**Summary of calculated density and maximum zone-centre phonon frequency without LO shift in crystals that contain gallium**

Below are 11 crystals that contain gallium with their density and maximum zone-centre phonon frequency without LO shift, each calculated with PET-OMat-S using UPET.

| crystal | density (g/cm³) | max. phonon at Γ, no LO shift (cm⁻¹) |
|---|---|---|
| Ga3In2As5 (R3m) | 5.2 | 248.62 |
| ScZrGaAu (F-43m) | 8.5 | 191.75 |
| MnGa2Ir (P4/mmm) | 11.4 | 217.47 |
| GaSbO4 (C2/m) | 5.5 | 869.02 |
| Ga2InAs2P (P3m1) | 4.9 | 313.14 |
| AlGaAu (half-Heusler) | 8.5 | 207.46 |
| Ga2Pb (cubic Laves) | 8.0 | 164.76 |
| LuGa2Pt (P4/mmm) | 11.7 | 185.82 |
| Al2GaBSbAs5 (R3m) | 4.5 | 589.00 |
| Al2GaInN4 (P-4m2) | 5.0 | 744.55 |
| GaCu6Bi (P-6m2) | 9.5 | 208.58 |

The density is highest for LuGa2Pt, with 11.7 g/cm³, and lowest for Al2GaBSbAs5, with 4.5 g/cm³. Crystals with a higher maximum zone-centre phonon frequency without LO shift mostly have a lower density, though the trend is not strict. Compare MnGa2Ir and Ga2Pb. The maximum zone-centre phonon frequency without LO shift is higher for MnGa2Ir (217.47 cm⁻¹ against 164.76 cm⁻¹), but the density of MnGa2Ir is higher (11.4 g/cm³ against 8.0 g/cm³), contrary to the trend. Not every crystal here is known to be makeable. Calculations like these cannot show that, and some of the crystals exist only on paper.